Below we give the effective electron masses for 9 crystals of space group P4/mmm, as calculated with LAK in VASP. The crystal structures come from a prior relaxation with PBEsol. The mean atomic mass column reflects the composition only and is not a result of the calculations.

```
crystal     electron mass (mₑ)  mean atomic mass (u)
SrCaSn2O6                0.250                    46
SrLi4Se2I2               0.552                    59
CaLi4Se2I2               0.619                    53
BaLi4Se2I2               0.554                    64
Sr2CaTi3O9               0.621                    34
CsSnBrCl2                0.130                    80
BaSn2PbO6                0.266                    68
Ba2TiSnO6                0.396                    54
CaPb3Se2S2               0.196                   110
```

The table spans effective electron mass values between 0.130 mₑ, for CsSnBrCl2, and 0.621 mₑ, for Sr2CaTi3O9. A larger effective electron mass mostly goes with a lower mean atomic mass in this set.

The trend does not hold for BaLi4Se2I2 and SrCaSn2O6. Although the effective electron mass of BaLi4Se2I2 is larger (0.554 mₑ against 0.250 mₑ), its mean atomic mass is higher (64 u against 46 u). Averaged over the 3 crystals that contain iodine, the effective electron mass is 0.575 mₑ. The other crystals give a mean of 0.310 mₑ.